## A survey of effective hole mass and formation energy in crystals of three elements

Below, 11 crystals of three elements are compared by their effective hole mass and formation energy, each calculated with LDA as implemented in VASP.

\begin{tabular}{lrr}
\hline
crystal & hole mass (mₑ) & formation energy (eV/atom) \\
\hline
AlIn5N6 (P31m) & 0.18 & -0.440 \\
MgZn2S3 (Imm2) & 0.44 & -1.091 \\
Si7SnC8 (F-43m) & 0.65 & -0.071 \\
GeTeO4 (Cmmm) & 0.55 & -1.511 \\
AlGaO3 (R32) & 1.55 & -2.859 \\
GaInSe2 (P-3m1) & 0.12 & -0.482 \\
Al2TeSe (R3m) & 0.29 & -0.469 \\
Mg8S3O5 (C2) & 0.93 & -2.266 \\
Si3GeO8 (Immm) & 1.23 & -2.878 \\
Zn6SnO8 (Fm-3m) & 0.81 & -1.644 \\
BaSnS2 (P2\_1/c) & 0.40 & -1.402 \\
\hline
\end{tabular}

Broadly, crystals with a higher formation energy tend to have a smaller effective hole mass. Si7SnC8 does not fit this tendency: its formation energy is higher than that of GaInSe2 (−0.071 eV/atom against −0.482 eV/atom), yet its effective hole mass is larger (0.65 mₑ against 0.12 mₑ). The 5 crystals that contain oxygen have a mean formation energy of −2.232 eV/atom, compared with −0.659 eV/atom for the rest.